**Results for the degree of spin polarisation near the Fermi level and maximum atomic spin moment of crystals of two elements**

Using Elk 10.4.9 and WC, we determined the degree of spin polarisation near the Fermi level and maximum atomic spin moment of 9 crystals of two elements. The table summarizes these results. Prior to these calculations, the structures were relaxed with PBE.

| crystal | degree of spin polarisation (%) | max. spin moment of an atom (μB) |
|---|---|---|
| AlFe3 (Fm-3m) | 43.8 | 2.376 |
| VFe (CsCl type) | 60.7 | 1.068 |
| FeIr3 (Cu3Au type) | 30.3 | 2.614 |
| AlFe (CsCl type) | 74.0 | 0.747 |
| TiTe (rock salt) | 58.8 | 0.976 |
| Ni3Cu (Pmmm) | 72.0 | 0.572 |
| Ni3Pt (Cu3Au type) | 68.4 | 0.745 |
| Mn3Al (Fm-3m) | 26.7 | 0.802 |
| MnPd3 (Cu3Au type) | 10.6 | 3.934 |

A larger maximum atomic spin moment was, as a rule, accompanied by a lower degree of spin polarisation near the Fermi level. The tendency did not hold for AlFe3 compared with Mn3Al: with a larger maximum atomic spin moment (2.376 μB against 0.802 μB), AlFe3 had a higher degree of spin polarisation near the Fermi level, 43.8 % against 26.7 %. The maximum atomic spin moment ranged from 0.572 μB for Ni3Cu to 3.934 μB for MnPd3.